### Calculated density of states near the Fermi level and work function of films with (100) faces

For 8 films with (100) faces, the density of states near the Fermi level and work function were calculated with LDA in VASP, and the results are collected in the following table. All calculations were performed on structures that had been relaxed with r2SCAN beforehand.

```
crystal        crystal structure    film  DOS within 0.2 eV of the Fermi level (states/eV per atom)  work function (eV)
RuO2(100)                 rutile   6.7 Å                                                       0.72               6.005
AlCu3(100)                  Pmmn   8.3 Å                                                       0.39               5.060
Ta2Ni3(100)               P4/nmm   9.4 Å                                                       0.90               4.500
CaPd2Ge2(100)             I4/mmm   8.5 Å                                                       0.55               4.318
CeCu2Si2(100)             I4/mmm   4.0 Å                                                       3.48               4.076
Hf3Si2(100)               P4/mbm  10.5 Å                                                       0.91               4.059
YScSb(100)                P4/nmm  10.7 Å                                                       1.22               3.687
LaMg2Zn2(100)             I4/mmm   6.5 Å                                                       0.92               3.482
```

At one end of the range lies CeCu2Si2(100), with a density of states near the Fermi level of 3.48 states/eV per atom, and at the other end lies AlCu3(100), with a density of states near the Fermi level of 0.39 states/eV per atom. As a rule, though not without exceptions, the crystals with the larger work functions are those with the lower densities of states near the Fermi level. An exception is provided by CeCu2Si2(100) and LaMg2Zn2(100). The work function is larger for CeCu2Si2(100), at 4.076 eV compared with 3.482 eV, yet the density of states near the Fermi level of CeCu2Si2(100) is higher, at 3.48 states/eV per atom compared with 0.92 states/eV per atom.